# Computed minimum direct gaps of some crystals with the wurtzite structure

Using FLEUR MaX-R8.1, the minimum direct gaps of 12 crystals with the wurtzite structure were calculated with WC. The results are set out in the table below. The geometries were not relaxed with the method used here but beforehand with PBE. The mean atomic mass is not a result of the calculations. It follows directly from the chemical formula.

| crystal | mean atomic mass (u) | minimum direct gap (eV) |
|---|---|---|
| CdSe | 95.69 | 0.41 |
| AlSb | 74.37 | 0.89 |
| InP | 72.90 | 0.37 |
| CdS | 72.23 | 0.97 |
| ZnSe | 72.18 | 1.04 |
| AlAs | 50.95 | 1.62 |
| ZnS | 48.72 | 1.91 |
| GaN | 41.87 | 1.64 |
| AlP | 28.98 | 2.27 |
| LiCl | 21.20 | 5.77 |
| BP | 20.89 | 2.72 |
| SiC | 20.05 | 3.85 |

- By and large, the mean atomic mass falls as the minimum direct gap rises in this table, so that a larger minimum direct gap usually means a lower mean atomic mass.
- Not every pair fits, however. For CdSe and InP the minimum direct gap is 0.41 eV and 0.37 eV, and the mean atomic mass is 95.69 u and 72.90 u, so the larger minimum direct gap here goes with the higher mean atomic mass.
- Along AlP 2.27 eV, AlAs 1.62 eV, AlSb 0.89 eV, where one element moves down its group while the rest stay the same, the minimum direct gap decreases step by step.
- The largest minimum direct gap in the table belongs to LiCl, at 5.77 eV, and the smallest to InP, at 0.37 eV.